Computed band gaps for crystals that contain lithium

The following table holds band gaps of 10 crystals that contain lithium, as computed with RPBE in SIESTA. Before these calculations, another method, PBEsol, relaxes the crystal structures. The column of mean atomic mass comes from the chemical formula alone.

| crystal | band gap (eV) | mean atomic mass (u) |
|---|---|---|
| Li2O (antifluorite) | 5.142 | 10.0 |
| Li4PC2N3 (Amm2) | 2.508 | 12.5 |
| Li2MnF6 (P4_2/mnm) | 2.415 | 20.3 |
| LiMnO2 (Fddd) | 1.184 | 23.5 |
| LiNbO3 (C2/m) | 3.655 | 29.6 |
| LiNbO3 (R-3c) | 2.526 | 29.6 |
| LiMnSnO4 (Pmc2_1) | 0.283 | 34.9 |
| Li3In2 (R-3m) | 0.000 | 50.1 |
| LiTa2AgO6 (R32) | 2.010 | 57.3 |
| Li4InAg2Bi (R3m) | 0.000 | 70.9 |

We see a general tendency for a larger band gap to go with a lower mean atomic mass. Not every pair follows the pattern. For LiNbO3 (C2/m) and Li2MnF6, the band gaps are 3.655 eV and 2.415 eV, so LiNbO3 (C2/m) has the larger band gap, yet the mean atomic masses are 29.6 u and 20.3 u, and the mean atomic mass of LiNbO3 (C2/m) is the higher one.